Calculated here with LDA in FLEUR MaX-R8.1: effective hole mass and band gap of 9 crystals that contain chlorine, one row per crystal. For the structures, a prior PBEsol relaxation was used. The column for mean atomic mass is fixed by each formula and was not calculated.

| crystal | structure | mean atomic mass (u) | hole mass (mₑ) | band gap (eV) |
|---|---|---|---|---|
| CuCl | zinc blende | 49.50 | 0.64 | 0.525 |
| SrCl2 | fluorite | 52.84 | 1.00 | 4.992 |
| K2TeCl6 | Fm-3m | 46.50 | 1.70 | 2.327 |
| LiCl | wurtzite | 21.20 | 1.26 | 5.559 |
| Cs2SnPbBr3Cl3 | Cmmm | 93.78 | 0.09 | 0.705 |
| Li4ClF3 | Pm-3m | 15.03 | 1.20 | 7.254 |
| BaCl2 | fluorite | 69.41 | 1.13 | 5.273 |
| CaCl2 | fluorite | 36.99 | 0.88 | 4.511 |
| CsPbBrCl2 | P4/mmm | 98.18 | 0.16 | 1.468 |

Of all entries, Li4ClF3 comes out with the largest band gap (7.254 eV) and CuCl with the smallest band gap (0.525 eV). As a rule, though with exceptions, the band gap is larger in crystals whose effective hole mass is larger.

Compared with BaCl2, K2TeCl6 has a larger effective hole mass, 1.70 mₑ against 1.13 mₑ, and nevertheless a smaller band gap, 2.327 eV against 5.273 eV. Each step down the group increases the band gap, as the series CaCl2 4.511 eV, SrCl2 4.992 eV, BaCl2 5.273 eV shows.